**Lattice parameter a, density and formation energy across a set of crystals of space group Pm-3m that contain nitrogen**

Each row of the table is one of 12 crystals of space group Pm-3m that contain nitrogen, and the columns give the lattice parameter a, density and formation energy. These values were obtained by calculation with PET-OMat-S in UPET.

```
crystal	a (Å)	density (g/cm³)	formation energy (eV/atom)
GaFe3N	3.717	8.1	-0.188
Ti3AlN4	4.223	5.0	-1.559
GaCo3N	3.749	8.2	-0.166
Zr3AlN	4.457	5.9	-0.935
Cr3GaN	3.827	7.1	-0.269
Sc3AlN4	4.437	4.1	-1.676
Ti4CN3	4.272	5.2	-1.576
Sc3SnN	4.464	5.0	-1.193
ZnNi3N	3.756	8.0	-0.170
ScAl3N4	4.220	4.0	-1.295
Co3InN	3.851	8.9	-0.069
Ti3CdN	4.188	6.1	-0.839
```

Start by finding the ends of the range. Sc3SnN has the largest lattice parameter a in the table, 4.464 Å, and GaFe3N has the smallest lattice parameter a, 3.717 Å. Sort the rows by density and the lattice parameter a mostly drops as you go, so a higher density usually means a smaller lattice parameter a.

Zr3AlN and ScAl3N4 run against this tendency. Zr3AlN has the higher density of the two (5.9 g/cm³ and 4.0 g/cm³), while its lattice parameter a is larger (4.457 Å and 4.220 Å). Co3InN and GaFe3N break the trend as well: Co3InN has the higher density (8.9 g/cm³ against 8.1 g/cm³), yet its lattice parameter a of 3.851 Å is larger than the 3.717 Å of GaFe3N. The 3 crystals that contain gallium have a mean lattice parameter a of 3.764 Å. For the others the mean is 4.208 Å.